VASP was used with PBE+U to calculate the volume per atom, density and band gap of 9 crystals that contain titanium. The table gives the results. The mean atomic mass comes from the formula alone. No calculation is needed for it.

| crystal | structure | mean atomic mass (u) | volume per atom (Å³) | density (g/cm³) | band gap (eV) |
|---|---|---|---|---|---|
| ZrTi2Si3O12 | P1 | 25.73 | 17.21 | 2.483 | 4.2 |
| TiSi2SnO8 | P-4m2 | 29.23 | 22.04 | 2.202 | 3.4 |
| Zr2HfTiO8 | C222 | 44.73 | 13.82 | 5.374 | 3.2 |
| BaTiSnPbO6 | F-43m | 60.71 | 13.61 | 7.410 | 2.7 |
| BaZrTiSnO6 | F-43m | 49.11 | 13.82 | 5.900 | 2.5 |
| HfTiPb2O6 | P4mm | 73.68 | 13.83 | 8.847 | 2.5 |
| Ti2SnPb3O9 | P4/mmm | 65.34 | 13.14 | 8.255 | 2.4 |
| TiSiSn2O8 | I-4m2 | 36.78 | 11.82 | 5.169 | 1.9 |
| Ti2Ge3SnO9 | P4/mmm | 38.42 | 12.49 | 5.110 | 1.5 |

In band gap, ZrTi2Si3O12 leads the table with 4.2 eV. Ti2Ge3SnO9 comes last with 1.5 eV. Where the band gap is larger, the volume per atom is mostly larger too. Zr2HfTiO8 and HfTiPb2O6 break the tendency. With 3.2 eV, the band gap of Zr2HfTiO8 is larger than the 2.5 eV of HfTiPb2O6. Its volume per atom, 13.82 Å³, is smaller than the 13.83 Å³ of HfTiPb2O6. Split the table in two. The 3 crystals that contain zirconium average 3.3 eV in band gap. The others average 2.4 eV.